# A table of gap between filled and empty levels and defect formation energy for point defects in crystals that contain molybdenum

Using PBE+D3(BJ) as implemented in GPAW, we computed the gap between filled and empty levels and defect formation energy of 7 point defects in crystals that contain molybdenum, and the table shows them side by side.

| crystal | crystal structure | defect | gap between filled and empty levels (eV) | defect formation energy (eV) |
|---|---|---|---|---|
| WMoSe3S | Cm | W-on-Mo antisite (next to 3 S and 3 Se), cell of 24 atoms | 0.82 | 0.272 |
| WMo3Se8 | Pmm2 | W-on-Mo antisite (site 1 of 3), cell of 24 atoms | 0.76 | 0.349 |
| W2Mo2Se7S | P3m1 | W-on-Mo antisite (site 2 of 2), cell of 36 atoms | 0.68 | 0.350 |
| W3MoSe8 | P-6m2 | Se vacancy (site 3 of 4), cell of 35 atoms | 0.66 | 3.198 |
| WMoTeS3 | P3m1 | S-on-Mo antisite (site 1 of 2), cell of 36 atoms | 0.00 | 5.635 |
| WMoP2Cl2 | P3m1 | P vacancy (next to 3 Mo), cell of 23 atoms | 0.00 | 2.542 |
| MoTeSe | P-6m2 | Mo vacancy (next to 6 Te), cell of 23 atoms | 0.00 | 3.011 |

Crystals with a higher defect formation energy tend to have a smaller gap between filled and empty levels. The Se vacancy in W3MoSe8 and the P vacancy in WMoP2Cl2 do not fit the pattern. The defect formation energy of the Se vacancy in W3MoSe8, 3.198 eV, is higher than that of the P vacancy in WMoP2Cl2, 2.542 eV, but its gap between filled and empty levels is larger: 0.66 eV versus 0.00 eV. These are neutral defects. Their energies are calculated for atoms exchanged with the pure elements.